## Density of states near the Fermi level and Fermi velocity across crystals of three elements

Below are the density of states near the Fermi level and Fermi velocity of 17 crystals of three elements. None of these numbers are measured. They come from LDA calculations done in VASP. All structures used here come from an earlier relaxation with PBEsol. The mean atomic mass column comes from the chemical formula alone, not from the calculations.

```
crystal  structure  mean atomic mass (u)  DOS within 0.2 eV of the Fermi level (states/eV per atom)  mean Fermi velocity (×10⁵ m/s)
GaInSb2         Cm                107.02                                                      0.394                            9.02
Al2CuAg      P-6m2                 56.34                                                      0.255                            8.58
Al2PN         R-3m                 24.74                                                      0.205                            8.24
Ni2BiAs      P-6m2                100.32                                                      0.607                            5.64
Ta2AlGa       Pmmm                114.65                                                      0.394                            5.63
Al2RhRu     P4/mmm                 64.49                                                      0.408                            5.49
ZnTlPt2     P4/mmm                164.98                                                      0.452                            5.29
Zn2AsI        P3m1                 83.15                                                      0.162                            5.26
TiVN2       P4/mmm                 31.71                                                      0.636                            5.11
Nb2GaRh       Pmmm                 89.61                                                      0.610                            4.86
NbCrN2        R-3m                 43.23                                                      0.535                            4.84
AlCoAg        I4mm                 64.59                                                      0.482                            4.28
TiSnSe        P3m1                 81.85                                                      0.603                            4.03
MnGaNi2     I4/mmm                 60.51                                                      0.630                            3.19
MnFeNi        P3m1                 56.49                                                      1.332                            2.75
FeNi2Pt       Pmmm                 92.08                                                      1.202                            2.46
FeNiAu2     P4/mmm                127.12                                                      1.488                            2.00
```

Looking at the Fermi velocity, the range runs from 2.00 ×10⁵ m/s for FeNiAu2 up to 9.02 ×10⁵ m/s for GaInSb2. The density of states near the Fermi level and the Fermi velocity broadly run in opposite directions here. A higher density of states near the Fermi level usually means a lower Fermi velocity, though not in every case. Ni2BiAs goes against this. Its density of states near the Fermi level is higher than that of Zn2AsI (0.607 states/eV per atom against 0.162 states/eV per atom), yet its Fermi velocity is higher (5.64 ×10⁵ m/s against 5.26 ×10⁵ m/s). Splitting the table helps here: the 3 crystals that contain iron average 2.40 ×10⁵ m/s in Fermi velocity, the others 5.68 ×10⁵ m/s.